### Calculated elastic constant C33 and elastic constant C44 of crystals that contain tungsten

The following table gathers calculated values of the elastic constant C33 and elastic constant C44 for 9 crystals that contain tungsten. All of them come from PET-MAD-S 1.6 calculations carried out in UPET.

```
crystal	structure	C33 (GPa)	C44 (GPa)
RbWP2F	P4/mmm	108.2	50.37
Ti2TaWN2	P4mm	167.6	105.23
Nb2W3	I4/mmm	274.4	70.38
TiWPC	R3m	344.5	125.83
RuWO4	P-42_1m	351.7	97.85
TaWMo3P5	P3m1	424.2	150.53
TaWMoN3	R3	550.3	123.56
NbWCN	P4/mmm	645.8	38.19
HfWC2	P4/mmm	656.8	109.82
```

In this table, the elastic constant C33 and the elastic constant C44 show no clear relation to each other. For the 3 crystals that contain carbon, the elastic constant C33 averages 549.0 GPa. The other crystals in the table average 312.7 GPa. Although NbWCN and HfWC2 share nearly the same elastic constant C33 (645.8 GPa versus 656.8 GPa), they differ clearly in elastic constant C44, at 38.19 GPa and 109.82 GPa.